For 6 films that contain gadolinium we ran r2SCAN calculations in VASP 6.6.1. The table shows the resulting net spin moment per atom and band gap. All structures used here were first relaxed with PBEsol.

| crystal | crystal structure | film | net moment per atom (μB) | band gap (eV) |
|---|---|---|---|---|
| La2GdP3(001) | – | 8 Å, La at the surface | 1.2 | 0.000 |
| GdP(001) | – | 8 Å, Gd at the surface | 3.5 | 0.000 |
| Gd10Y5Au3Te12(001) | – | 9 Å, Gd at the surface | 2.5 | 0.000 |
| KGdS2(11-20) | R-3m | 6.1 Å | 1.8 | 1.860 |
| GdCl3(0001) | P6_3/m | 6.1 Å | 1.8 | 2.797 |
| Gd2O3(0001) | P-3m1 | 11.7 Å | 2.8 | 4.163 |

Sorting by band gap does not bring any clear order into net spin moment per atom for this set.